### Calculated mean nearest-neighbour distance, formation energy and band gap of crystals that contain magnesium

The following table gives mean nearest-neighbour distance, formation energy and band gap for 8 crystals that contain magnesium. Each value is a calculated one. The method is PBE, and the program is Quantum ESPRESSO 7.5.

\begin{tabular}{lrrr}
\hline
crystal & mean nearest-neighbour distance (Å) & formation energy (eV/atom) & band gap (eV) \\
\hline
SrMg2 (I4/mmm) & 3.3123 & -0.023 & 0.000 \\
MgZnO2 (Cmmm) & 1.9679 & -2.003 & 2.026 \\
MgZn5O6 (R3) & 1.9931 & -1.622 & 1.160 \\
MgAl10In (C2/m) & 2.8506 & 0.043 & 0.000 \\
MgF2 (Imma) & 1.9281 & -3.432 & 6.387 \\
Mg4CdSe5 (R3m) & 2.6033 & -1.121 & 1.618 \\
Li3Mg5 (Im-3m) & 3.0103 & -0.048 & 0.000 \\
NaLiMg2Pd2H6 (P-3m1) & 1.8618 & -0.166 & 0.000 \\
\hline
\end{tabular}

The smallest mean nearest-neighbour distance belongs to NaLiMg2Pd2H6 (1.8618 Å). The largest belongs to SrMg2 (3.3123 Å). The mean nearest-neighbour distance tends to follow the formation energy. When the formation energy is higher, the mean nearest-neighbour distance is mostly larger. An exception is NaLiMg2Pd2H6. Its formation energy of -0.166 eV/atom is higher than the -2.003 eV/atom of MgZnO2. Its mean nearest-neighbour distance of 1.8618 Å is smaller than the 1.9679 Å of MgZnO2.

Band gaps from PBE are typically below the measured values.